## A table of surface energy and electron affinity for films that contain oxygen

Below you will find 13 films that contain oxygen, together with their surface energy and electron affinity. These numbers were calculated using VASP 6.6.1 and HSE06.

\begin{tabular}{lrrrr}
\hline
crystal & crystal structure & film & surface energy (J/m²) & electron affinity (eV) \\
\hline
Li2O(001) & Pnma & 14.6 Å & 0.63 & 0.87 \\
YTaO4(110) & C2/c & 14.2 Å & 1.11 & 1.07 \\
BeO(101) & P4\_2/mnm & 9.3 Å & 1.73 & 1.21 \\
Ba2Sn3O8(110) & C2/m & 17.1 Å & 0.81 & 2.29 \\
MgNiO3(0001) & R-3 & 4.5 Å & 1.07 & 2.40 \\
ScTaO4(110) & P2/c & 11.0 Å & 1.54 & 2.60 \\
MgTiO3(11-20) & R3c & 5.1 Å & 1.29 & 2.66 \\
GaSiO3(10-11) & P-31m & 10.1 Å & 1.16 & 3.08 \\
ZnAlNO(100) & Pca2\_1 & 13.7 Å & 1.64 & 3.17 \\
AlWO4(110) & C2/m & 4.8 Å & 1.37 & 3.52 \\
ScZrTaO6(100) & P4\_2nm & 9.6 Å & 1.17 & 3.61 \\
ZnMoO4(110) & P2/c & 3.6 Å & 0.45 & 3.83 \\
TaNO(100) & P2\_1/c & 14.7 Å & 1.43 & 4.87 \\
\hline
\end{tabular}

In this table, the surface energy and the electron affinity show no clear relation to each other. The highest surface energy in this table is that of BeO(101), 1.73 J/m², while the lowest is that of ZnMoO4(110), 0.45 J/m².